### Table of distance to the site's neighbours and change in volume per atom for manganese-doped crystals

Using UPET and PET-OMat-S, the distance to the site's neighbours and change in volume per atom were calculated for 13 manganese-doped crystals, as listed in the table below.

| crystal | crystal structure | defect | mean distance to neighbours (Å) | change in volume (%) |
|---|---|---|---|---|
| ScF3 | ReO3 type | Mn-doped, cell of 32 atoms | 2.00 | −1.04 |
| Sc7AlN8 | Cmmm | Mn-doped, cell of 32 atoms | 2.18 | −1.40 |
| LiNbO3 | R3c | Mn-doped, cell of 40 atoms | 2.21 | 1.08 |
| HfTiCN | P4/mmm | Mn-doped, cell of 32 atoms | 2.25 | −0.37 |
| TiSiN2 | R-3m | Mn-doped, cell of 28 atoms | 2.26 | −0.16 |
| MoB2 | R-3m | Mn-doped, cell of 24 atoms | 2.31 | −1.68 |
| CoNi3Si4 | R3 | Mn-doped, cell of 32 atoms | 2.39 | 0.10 |
| SiGe3 | C2/m | Mn-doped, cell of 32 atoms | 2.43 | 0.54 |
| LaNi5 | P6/mmm | Mn-doped, cell of 36 atoms | 2.47 | 0.61 |
| AlIr | CsCl type | Mn-doped, cell of 32 atoms | 2.52 | −0.87 |
| V3Co | Pm-3n | Mn-doped, cell of 32 atoms | 2.59 | 0.13 |
| Ti3Al5Co4 | Pm | Mn-doped, cell of 24 atoms | 2.65 | −1.13 |
| Ta | bcc | Mn-doped, cell of 32 atoms | 2.76 | −1.17 |

The change in volume per atom and the distance to the site's neighbours vary largely independently of each other across the table. Looking at the distance to the site's neighbours, Mn-doped ScF3 is at the low end of the table with 2.00 Å and Mn-doped Ta at the high end with 2.76 Å.